**Mean nearest-neighbour distance and surface energy of films that contain sulfur**

This page lists the mean nearest-neighbour distance and surface energy of 12 films that contain sulfur. I calculated all values with MACE-MPA-0 in MACE.

```
crystal,crystal structure,film,mean nearest-neighbour distance (Å),surface energy (J/m²)
NbS(11-20),NiAs type,4.9 Å,2.4509,1.005
FeSeS(100),Pmn2_1,6.9 Å,2.1919,0.983
BaS(110),rock salt,20.2 Å,3.1519,0.653
KNbS2(11-20),P6_3/mmc,5.1 Å,2.6210,0.653
Cu2SnS3(010),Cc,5.7 Å,2.2874,0.403
Au2S3(010),Fdd2,7.2 Å,2.3553,0.380
CsAg3S2(100),C2/m,14.6 Å,2.6640,0.366
ZnS(11-20),wurtzite,3.8 Å,2.2804,0.297
ZnCd2SeS2(11-20),P3m1,6.2 Å,2.4511,0.293
ZnHgS2(11-20),R3m,5.9 Å,2.3736,0.255
Ag3PS4(100),Pmn2_1,15.1 Å,2.2405,0.236
ZnHg4S5(11-20),R3m,4.2 Å,2.4425,0.123
```

I looked for a link between mean nearest-neighbour distance and surface energy here and did not find a clear one. With almost equal mean nearest-neighbour distances, 2.4509 Å for NbS(11-20) and 2.4425 Å for ZnHg4S5(11-20), the two still differ clearly in surface energy: 1.005 J/m² against 0.123 J/m².